Films with (11-20) faces compared by net spin moment per atom, surface energy and density of states near the Fermi level

The 9 films with (11-20) faces in this table are compared by net spin moment per atom, surface energy and density of states near the Fermi level. The calculations used PBEsol and were run in GPAW.

| crystal | crystal structure | film | net moment per atom (μB) | surface energy (J/m²) | DOS within 0.2 eV of the Fermi level (states/eV per atom) |
|---|---|---|---|---|---|
| NiPt(11-20) | R-3m | 5.4 Å | 0.6 | 2.404 | 1.8 |
| CoRh(11-20) | WC type | 9.2 Å | 1.3 | 2.716 | 1.4 |
| Co3Ge2(11-20) | P-6m2 | 7.8 Å | 0.5 | 1.733 | 1.1 |
| Fe2AsI(11-20) | P-6m2 | 7.5 Å | 1.3 | 0.914 | 1.0 |
| ZnCo(11-20) | WC type | 5.1 Å | 0.7 | 1.818 | 0.9 |
| V2Te2S(11-20) | P-6m2 | 3.8 Å | 0.8 | 0.774 | 0.9 |
| Mn2BiAs(11-20) | P-6m2 | 7.6 Å | 1.5 | 0.975 | 0.6 |
| MnNiTe2(11-20) | R-3m | 5.7 Å | 0.9 | 0.659 | 0.5 |
| MnAsO3(11-20) | R3m | 5.5 Å | 0.8 | 0.793 | 0.1 |

The density of states near the Fermi level ranges from 0.1 states/eV per atom for MnAsO3(11-20) to 1.8 states/eV per atom for NiPt(11-20). In most of the table, where the surface energy is higher, the density of states near the Fermi level is higher as well. ZnCo(11-20) and Fe2AsI(11-20) run against this tendency. Although the surface energy of ZnCo(11-20) is higher, 1.818 J/m² as against 0.914 J/m², its density of states near the Fermi level (0.9 states/eV per atom) is lower than that of Fe2AsI(11-20) (1.0 states/eV per atom).